**Crystals of three elements: mean nearest-neighbour distance and band gap**

Calculations with AM05 in SIESTA provided the mean nearest-neighbour distance and band gap of the 6 crystals of three elements in the table. Unlike the other columns, the mean atomic mass was derived from the formula.

| crystal | structure | mean nearest-neighbour distance (Å) | band gap (eV) | mean atomic mass (u) |
|---|---|---|---|---|
| MgZrS3 | Cm | 2.483 | 0.387 | 42.3 |
| LiIn2Cu3 | P-3m1 | 2.508 | 0.000 | 71.2 |
| AlGa5N6 | P3m1 | 1.938 | 2.194 | 38.3 |
| AlIn2Sb3 | Imm2 | 2.729 | 0.251 | 103.7 |
| MgSnO2 | P4/nmm | 2.152 | 1.846 | 43.8 |
| CaAl2Si2 | P-3m1 | 2.602 | 0.000 | 30.0 |

For most pairs of crystals in the table, the one with the larger band gap has the smaller mean nearest-neighbour distance. An exception is AlIn2Sb3: its band gap is larger than that of LiIn2Cu3 (0.251 eV against 0.000 eV), yet its mean nearest-neighbour distance is larger (2.729 Å against 2.508 Å).